For 15 crystals of space group P-3m1, the volume per atom and maximum zone-centre phonon frequency without LO shift were calculated with rev-vdW-DF2 in CP2K 2026.2. The results are listed in the table below.

| crystal | volume per atom (Å³) | max. phonon at Γ, no LO shift (cm⁻¹) |
|---|---|---|
| TaNbN2 | 10.842 | 517 |
| HfTaN2 | 11.303 | 476 |
| Pt2SnS6 | 19.844 | 345 |
| PtSnS4 | 20.856 | 338 |
| ZrPtSe2S2 | 21.788 | 322 |
| PtSnSe2S2 | 22.415 | 312 |
| HfSeS | 23.582 | 314 |
| Au2Ge2Te5 | 26.559 | 146 |
| Cd2Bi2Se5 | 26.950 | 178 |
| Sc2Ge2Te5 | 29.230 | 245 |
| Sr2Bi2Se5 | 30.354 | 189 |
| Ge2Sb2Te5 | 31.171 | 180 |
| Ba2Bi2Se5 | 32.766 | 168 |
| GeSb4Te7 | 32.915 | 163 |
| CdBi4Te7 | 34.686 | 139 |

The volume per atom ranges from 10.842 Å³ for TaNbN2 to 34.686 Å³ for CdBi4Te7. Sorted by volume per atom, the crystals fall roughly into the reverse order by maximum zone-centre phonon frequency without LO shift. A larger volume per atom usually comes with a lower maximum zone-centre phonon frequency without LO shift. Compare Ge2Sb2Te5 (volume per atom 31.171 Å³, maximum zone-centre phonon frequency without LO shift 180 cm⁻¹) with Au2Ge2Te5 (volume per atom 26.559 Å³, maximum zone-centre phonon frequency without LO shift 146 cm⁻¹). The volume per atom is larger for Ge2Sb2Te5, but the maximum zone-centre phonon frequency without LO shift is higher, contrary to the tendency. Among the 5 crystals that contain tellurium, the volume per atom averages 30.912 Å³, and among the others it averages 22.070 Å³.